**Comparison of maximum atomic spin moment, Fermi velocity and degree of spin polarisation near the Fermi level across crystals of space group P4/mmm**

All 9 crystals of space group P4/mmm in the table were calculated in FLEUR MaX-R8.1 with PBEsol, and the maximum atomic spin moment, Fermi velocity and degree of spin polarisation near the Fermi level given are the resulting values. Before these calculations, all structures had been relaxed using PBE.

| crystal | max. spin moment of an atom (μB) | mean Fermi velocity (×10⁵ m/s) | degree of spin polarisation (%) |
|---|---|---|---|
| MnCd2Cu | 3.80 | 4.820 | 50.85 |
| NbVN2 | 0.70 | 4.553 | 22.08 |
| CoPt | 1.94 | 3.736 | 64.63 |
| FeAg | 2.90 | 3.671 | 70.96 |
| Mn2HgPb | 3.78 | 3.241 | 59.13 |
| FePbO2 | 2.87 | 3.171 | 71.77 |
| Fe2PdIr | 2.73 | 3.043 | 4.55 |
| NiPd | 0.80 | 2.721 | 76.58 |
| ZnFeCo2 | 2.70 | 2.576 | 44.33 |

- The Fermi velocity ranges from 2.576 ×10⁵ m/s for ZnFeCo2 up to 4.820 ×10⁵ m/s for MnCd2Cu.
- Set against each other, the maximum atomic spin moment and the Fermi velocity of these crystals show no clear connection.
- MnCd2Cu and Mn2HgPb have almost the same maximum atomic spin moment (3.80 μB and 3.78 μB), but their Fermi velocity differs clearly: 4.820 ×10⁵ m/s against 3.241 ×10⁵ m/s.
- The mean Fermi velocity is 3.115 ×10⁵ m/s for the 4 crystals that contain iron and 3.814 ×10⁵ m/s for all the others.